### Films with (10-10) faces compared by mean nearest-neighbour distance and work function

Calculations with PBE in Quantum ESPRESSO supplied the mean nearest-neighbour distance and work function for the 12 films with (10-10) faces listed here.

| crystal | crystal structure | film | mean nearest-neighbour distance (Å) | work function (eV) |
|---|---|---|---|---|
| In3Pd2(10-10) | P-3m1 | 4.0 Å | 2.7151 | 4.104 |
| CoRh(10-10) | R-3m | 3.8 Å | 2.4665 | 4.707 |
| Ti(10-10) | P6/mmm | 10.6 Å | 2.6377 | 3.506 |
| Sc4In2SbN5(10-10) | – | 11 Å, Sb at the surface | 2.2421 | 3.835 |
| TaN(10-10) | NiAs type | 7.6 Å | 2.1744 | 4.350 |
| Sc2Pb(10-10) | P6_3/mmc | 8.9 Å | 3.0091 | 3.553 |
| NiTe2(10-10) | CdI2 type | 6.6 Å | 2.5418 | 4.957 |
| Zn(10-10) | hcp | 6.9 Å | 2.6558 | 4.207 |
| W2MoN3(10-10) | P-62m | 12.9 Å | 2.1491 | 4.560 |
| PdTe2(10-10) | CdI2 type | 10.6 Å | 2.6804 | 4.840 |
| MoP(10-10) | – | 14 Å, P at the surface | 2.4107 | 4.778 |
| Ru(10-10) | hcp | 7.1 Å | 2.6229 | 4.814 |

Among these crystals, Sc2Pb(10-10) has the largest mean nearest-neighbour distance, at 3.0091 Å, and W2MoN3(10-10) the smallest, at 2.1491 Å. No consistent connection between mean nearest-neighbour distance and work function can be read from these values. Ti(10-10) and Ru(10-10) have nearly the same mean nearest-neighbour distance, 2.6377 Å and 2.6229 Å, but clearly different work functions: 3.506 eV and 4.814 eV.